**Table of calculated band gaps for crystals of space group R3c**

The table below lists the band gaps of 10 crystals of space group R3c, calculated with PBE in Quantum ESPRESSO 7.5. All calculations were performed on structures that had been relaxed beforehand with PBEsol. The mean atomic mass requires no calculation of the crystal, as it is fixed by the chemical formula.

```
crystal  band gap (eV)  mean atomic mass (u)
NiBiO3            0.00                  63.1
LaWN3             0.99                  73.0
NaNbO3            2.73                  32.8
NaTaO3            2.90                  50.4
ScInO3            2.96                  41.6
LiNbO3            3.52                  29.6
HfZnO3            3.68                  58.4
ScGaO3            3.98                  32.5
ScAlO3            4.78                  24.0
MgSiO3            5.50                  20.1
```

In general, the mean atomic mass is lower where the band gap is larger, with some exceptions. Not every pair follows the trend, however. HfZnO3 has a larger band gap than NaNbO3, with 3.68 eV compared with 2.73 eV, but its mean atomic mass of 58.4 u is higher than the 32.8 u of NaNbO3. Of the crystals in the table, MgSiO3 has the largest band gap at 5.50 eV, and NiBiO3 the smallest at 0.00 eV.

Measured band gaps are typically larger than those calculated with PBE.